Results for films with (11-20) faces that contain germanium: ionisation energy, band gap and electron affinity

This brief records the ionisation energy, band gap and electron affinity calculated for 15 films with (11-20) faces that contain germanium. All values came from PBEsol calculations run in VASP. The geometries came from an earlier relaxation with PBE.

| crystal | crystal structure | film | ionisation energy (eV) | band gap (eV) | electron affinity (eV) |
|---|---|---|---|---|---|
| Ge(11-20) | P6_3/mmc | 6.1 Å, H-capped | 4.95 | 1.8 | 3.1 |
| SiGeSn2(11-20) | P3m1 | 4.3 Å, H-capped | 5.32 | 2.1 | 3.2 |
| SiGe(11-20) | wurtzite | 11.9 Å, H-capped | 4.48 | 1.1 | 3.4 |
| Si3Ge(11-20) | P3m1 | 11.7 Å, H-capped | 4.53 | 1.1 | 3.5 |
| SiGe5(11-20) | P3m1 | 8.1 Å, H-capped | 4.49 | 1.0 | 3.5 |
| Ge5Sn(11-20) | P3m1 | 8.4 Å, H-capped | 4.47 | 0.7 | 3.8 |
| GePb2C(11-20) | R3m | 4.1 Å | 4.45 | 0.5 | 4.0 |
| SnGeSiC(11-20) | R3m | 3.8 Å | 4.91 | 0.8 | 4.1 |
| Si4Ge2SnC3(11-20) | R3m | 3.5 Å | 4.69 | 0.6 | 4.1 |
| Si2GeSnC2(11-20) | P3m1 | 3.5 Å | 4.70 | 0.6 | 4.1 |
| Ge2SnTeSe2(11-20) | P3m1 | 8.3 Å | 4.90 | 0.8 | 4.1 |
| Si2GeC(11-20) | R3m | 3.4 Å | 4.85 | 0.6 | 4.3 |
| SiGeC(11-20) | P3m1 | 10.0 Å | 4.65 | 0.2 | 4.5 |
| SiGe2C(11-20) | P3m1 | 7.2 Å | 4.73 | 0.2 | 4.6 |
| ZnGeAsP(11-20) | R3m | 8.0 Å | 4.96 | 0.2 | 4.7 |

Averaged over the 7 crystals that contain carbon, the band gap was 0.5 eV, against 1.1 eV for the rest. Where the electron affinity was larger, the band gap was usually smaller. SnGeSiC(11-20) (electron affinity 4.1 eV, band gap 0.8 eV) and GePb2C(11-20) (electron affinity 4.0 eV, band gap 0.5 eV) did not fit: the crystal with the larger electron affinity had the larger band gap.